Computed mean nearest-neighbour distance and density for crystals that contain copper

Runs in SevenNet with SevenNet-l3i5 gave the mean nearest-neighbour distance and density of the 6 crystals that contain copper listed in the table. Mean atomic masses were taken from the formulas, not from the calculations.

```
crystal       structure  mean nearest-neighbour distance (Å)  mean atomic mass (u)  density (g/cm³)
CuBC              P-6m2                                 1.88                 28.79             5.72
AlCu3              Pmmm                                 2.56                 54.41             7.27
Al4CuSnO8          C2/m                                 1.89                 29.87             4.70
Zn2CuO3          I4/mmm                                 2.14                 40.38             6.78
CdCu2SnTe2S2       Fmm2                                 2.46                 84.69             5.41
NbCuO3              R3c                                 1.97                 40.89             5.89
```

The table showed a tendency for the mean atomic mass to be higher in crystals whose mean nearest-neighbour distance was larger. One case ran the other way: AlCu3, with the larger mean nearest-neighbour distance (2.56 Å against 2.46 Å for CdCu2SnTe2S2), had a mean atomic mass of 54.41 u, lower than the 84.69 u of CdCu2SnTe2S2. Of the crystals in the table, AlCu3 had the largest mean nearest-neighbour distance (2.56 Å) and CuBC the smallest mean nearest-neighbour distance (1.88 Å).